## Electron affinity, band gap and ionisation energy of films with (11-20) faces

For 12 films with (11-20) faces, the electron affinity, band gap and ionisation energy given here were calculated with PBE+D3(BJ), using CP2K 2026.2. All structures used here had first been relaxed with PBEsol.

```
crystal              crystal structure                    film  electron affinity (eV)  band gap (eV)  ionisation energy (eV)
AlGaO3(11-20)                      R3c                   9.8 Å                     4.9          2.265                   7.171
NaLiCl2(11-20)                    R-3m                   7.5 Å                     1.9          4.754                   6.604
MgZn2O3(11-20)                    P3m1                   6.5 Å                     3.9          1.863                   5.770
Cd2AsCl(11-20)                     R3m                   6.6 Å                     3.8          1.446                   5.254
SiC(11-20)                    wurtzite         7.7 Å, H-capped                     2.0          3.127                   5.165
AlBN2(11-20)                      P3m1                   5.7 Å                     2.8          2.300                   5.058
Mg2AsI(11-20)                      R3m                  11.0 Å                     3.8          1.283                   5.050
HgZnTe2(11-20)                     R3m                   8.9 Å                     3.9          1.138                   5.007
Mg5Zn3Hg2O10(11-20)                  –  8 Å, Hg at the surface                     3.2          1.694                   4.912
MgGeN2(11-20)                     P3m1                   9.6 Å                     4.1          0.819                   4.883
Ga4InSbAs4(11-20)                  R3m                   8.3 Å                     3.8          0.913                   4.692
NaSbTeSe(11-20)                    R3m                   4.2 Å                     2.9          1.580                   4.476
```

The band gap is largest for NaLiCl2(11-20) and smallest for MgGeN2(11-20), with values of 4.754 eV and 0.819 eV. Crystals with a higher ionisation energy mostly also have a larger band gap. For HgZnTe2(11-20) (ionisation energy 5.007 eV, band gap 1.138 eV) and NaSbTeSe(11-20) (ionisation energy 4.476 eV, band gap 1.580 eV), the tendency fails: the higher ionisation energy belongs to HgZnTe2(11-20), yet its band gap is smaller. AlGaO3(11-20) and SiC(11-20) form a further exception. The ionisation energy of AlGaO3(11-20) is higher (7.171 eV versus 5.165 eV), while its band gap (2.265 eV) is smaller than that of SiC(11-20) (3.127 eV). Cd2AsCl(11-20) and SiC(11-20) have nearly the same ionisation energy, 5.254 eV and 5.165 eV, but clearly different band gaps, 1.446 eV and 3.127 eV.